### Calculated maximum gap near the Fermi level, change in volume per atom and distance to the site's neighbours of point defects in crystals that contain zinc

The table below lists the maximum gap near the Fermi level, change in volume per atom and distance to the site's neighbours of 12 point defects in crystals that contain zinc. All values were calculated with PBE in the unnamed code.

| crystal | crystal structure | defect | max. gap near the Fermi level (eV) | change in volume (%) | mean distance to neighbours (Å) |
|---|---|---|---|---|---|
| Zn3CdTe2SeS | Cm | Br-doped, cell of 32 atoms | 0.7 | 3.4 | 2.8929 |
| Mg4Zn3O7 | C2/m | F-doped, cell of 42 atoms | 1.8 | 2.3 | 2.2842 |
| MgZn3Hg2S6 | Cm | Cd-doped, cell of 24 atoms | 1.0 | 2.2 | 2.5319 |
| MgZn3O4 | P3m1 | F-doped, cell of 32 atoms | 0.9 | 2.0 | 2.1918 |
| ZnSiN2 | Pna2_1 | Ga-doped, cell of 32 atoms | 3.0 | 1.8 | 1.9283 |
| MgZn5S6 | Cm | Ga-doped, cell of 36 atoms | 1.9 | 1.3 | 2.4400 |
| Zn4Cd2Te3S3 | Cm | In-doped, cell of 36 atoms | 0.4 | 1.0 | 2.7335 |
| HfZn2SnO6 | R3 | B-doped, cell of 40 atoms | 2.3 | 1.0 | 1.4156 |
| ZnSnP2 | P-4m2 | Si-doped, cell of 32 atoms | 0.2 | 0.3 | 2.4891 |
| Zn3Hg2PbSe6 | Cm | 5.56% As | 1.0 | 0.0 | 2.4676 |
| NaZnP | P4/nmm | Cu-doped, +3% biaxial strain in the (001) plane, cell of 24 atoms | 0.6 | −0.2 | 2.5146 |
| ZnSb2O4 | P4_2/mbc | B-doped, cell of 28 atoms | 2.1 | −7.1 | 2.0079 |

The maximum gap near the Fermi level runs from 0.2 eV for Si-doped ZnSnP2 up to 3.0 eV for Ga-doped ZnSiN2. Crystals with a larger distance to the site's neighbours mostly have a smaller maximum gap near the Fermi level. Here is one case that does not fit: the distance to the site's neighbours is 2.8929 Å for Br-doped Zn3CdTe2SeS and 2.4891 Å for Si-doped ZnSnP2, while the maximum gap near the Fermi level is 0.7 eV for Br-doped Zn3CdTe2SeS and 0.2 eV for Si-doped ZnSnP2, so Br-doped Zn3CdTe2SeS has the larger maximum gap near the Fermi level of the two.